Using VASP with G0W0@PBE, we computed the band gaps for a set of 7 crystals that contain oxygen, listed in the table that follows. We took structures that had already been relaxed with HSE06. The mean atomic mass listed for each crystal is fixed by its formula and is not an outcome of the calculations.

```
crystal,band gap (eV),mean atomic mass (u)
SiO2 (I-42d),8.94,20.03
NaLiTa2O6 (R3),5.03,48.78
Ba2TiSnO6 (Fm-3m),4.82,53.72
NaTaO3 (R3c),4.25,50.39
BaCaTi2O6 (Pmm2),3.98,36.91
BaSrTi2O6 (Pmm2),3.86,41.67
ZnO (P6_3mc),1.83,40.69
```

The band gap spans from 1.83 eV for ZnO up to 8.94 eV for SiO2. Across this set, knowing the mean atomic mass of a crystal says little about its band gap.